## Crystals of four elements: Young's modulus, Poisson's ratio and longitudinal speed of sound

The table below lists the Young's modulus, Poisson's ratio and longitudinal speed of sound of 7 crystals of four elements. All values were calculated with PET-OMat-S+D3(BJ) in UPET.

```
crystal,Young's modulus (GPa),Poisson's ratio,longitudinal speed of sound (km/s)
ScAlInN3 (P2_1),165.07,0.3195,7.0
Co2SbAsS2 (P2_1),220.74,0.2346,6.1
YAlIn2N4 (Ama2),132.71,0.3349,6.0
GaIn2As2P (I-4m2),74.11,0.2985,4.4
Cd4Te2SeS (Pmm2),36.18,0.3692,3.4
Cs2NaYCl6 (Fm-3m),27.66,0.2720,3.3
Cs2V2I3Br3 (P-3m1),16.54,0.3226,2.3
```

The Young's modulus and the longitudinal speed of sound tend to go together in this table: a higher Young's modulus usually comes with a higher longitudinal speed of sound. Compare Co2SbAsS2 with ScAlInN3. Although Co2SbAsS2 has the higher Young's modulus (220.74 GPa versus 165.07 GPa), its longitudinal speed of sound of 6.1 km/s is lower than the 7.0 km/s of ScAlInN3.